**Comparing band gap and lattice parameter a across crystals with the rutile structure**

For 8 crystals with the rutile structure, the band gap and lattice parameter a were calculated with PBE+D4. The calculations were done in CP2K. The table shows the results. PBE+D4 tends to give band gaps below the measured values.

```
crystal  band gap (eV)  a (Å)
SiO2              5.21   4.20
MgH2              3.74   4.47
MgF2              6.58   4.69
ZnF2              3.47   4.76
LaH2              0.00   4.84
HgF2              0.88   5.08
CdF2              2.87   5.16
CaF2              6.69   5.23
```

There is no obvious pattern linking the band gap to the lattice parameter a in these data. I split the table into two groups. The 5 crystals that contain fluorine have a mean lattice parameter a of 4.98 Å. For the rest, the mean is 4.50 Å. Among these crystals, the lattice parameter a is largest for CaF2, with 5.23 Å. It is smallest for SiO2, with 4.20 Å.